For 8 crystals that contain sodium, the shear modulus and longitudinal speed of sound were computed with PET-OMAD-S. The program used was UPET. The table summarises the results. The column of mean atomic masses requires no calculation of this kind, since it is determined by the formula alone.

```
crystal       structure  shear modulus (GPa)  mean atomic mass (u)  longitudinal speed of sound (km/s)
NaPt2       cubic Laves                 74.3                   138                                4.25
K3NaH4S4             P1                  2.7                    23                                2.99
NaLaO2             R-3m                 71.4                    48                                7.29
Na3PSe3           P2_13                 10.5                    48                                3.22
Na3BiSe4          I-43m                  7.2                    74                                2.58
NaScPd2          P4/mmm                 21.7                    70                                3.49
NaTl2RhF6         Fm-3m                 18.0                    65                                3.17
Na2In2SeS3           Cm                 27.7                    56                                4.38
```

In most cases, a crystal whose longitudinal speed of sound is higher also has a shear modulus that is higher. Not every crystal fits this picture. For K3NaH4S4 the longitudinal speed of sound is 2.99 km/s, which is higher than the 2.58 km/s of Na3BiSe4, but for Na3BiSe4 the shear modulus is 7.2 GPa, and that of K3NaH4S4, 2.7 GPa, is lower. Among these crystals, the shear modulus is highest for NaPt2 and lowest for K3NaH4S4, with values of 74.3 GPa and 2.7 GPa respectively.